This table presents the formation energy, lattice parameter a and bulk modulus of 6 crystals of space group Pm-3m that contain silicon. The values were computed with PBEsol using the unnamed code.

| crystal | formation energy (eV/atom) | a (Å) | bulk modulus (GPa) |
|---|---|---|---|
| Co3RuSi8 | -0.5032 | 5.39 | 192.97 |
| Ni3RuSi8 | -0.4691 | 5.44 | 170.94 |
| NiRu3Si8 | -0.3777 | 5.56 | 173.35 |
| Si4GeSn3 | 0.3183 | 5.49 | 78.79 |
| Ni3PdSi8 | -0.3959 | 5.49 | 151.23 |
| Si4Ge3Sn | 0.3243 | 5.30 | 86.18 |

Among the crystals in the table, NiRu3Si8 has the largest lattice parameter a, at 5.56 Å, while Si4Ge3Sn has the smallest, at 5.30 Å. No clear relation between the bulk modulus and the lattice parameter a appears in this table. Splitting the table into the 3 crystals that contain nickel and the remainder gives mean lattice parameters a of 5.50 Å and 5.39 Å, respectively.